For 9 films with (110) faces we tabulate the electron affinity, ionisation energy and band gap. These are computed results, obtained with revTPSS using VASP. Before these calculations, the structures were relaxed using PBE, which is not the method used for the values here.

| crystal | crystal structure | film | electron affinity (eV) | ionisation energy (eV) | band gap (eV) |
|---|---|---|---|---|---|
| LiNO2(110) | Imm2 | 13.9 Å | 4.0 | 6.323 | 2.33 |
| PbSe(110) | rock salt | 11.0 Å | 4.3 | 4.494 | 0.20 |
| InP(110) | zinc blende | 6.3 Å | 4.5 | 5.205 | 0.68 |
| YSc2AlN4(110) | – | 10 Å, Al at the surface | 4.2 | 4.606 | 0.44 |
| YSc2In2N5(110) | I4mm | 4.7 Å | 3.4 | 3.699 | 0.26 |
| HfC(110) | zinc blende | 7.1 Å | 2.9 | 3.291 | 0.42 |
| BN(110) | zinc blende | 6.4 Å | 4.3 | 6.559 | 2.28 |
| InN(110) | zinc blende | 5.4 Å | 4.5 | 5.157 | 0.67 |
| BaSrCl2F2(110) | Imma | 6.5 Å | 1.2 | 6.581 | 5.38 |

As a general trend, a crystal with a larger band gap tends to have a higher ionisation energy too. Compare HfC(110) with PbSe(110). The band gap is 0.42 eV for HfC(110) and 0.20 eV for PbSe(110), so HfC(110) has the larger band gap, but its ionisation energy is lower: 3.291 eV against 4.494 eV. The largest band gap in the table belongs to BaSrCl2F2(110), at 5.38 eV, and the smallest to PbSe(110), at 0.20 eV.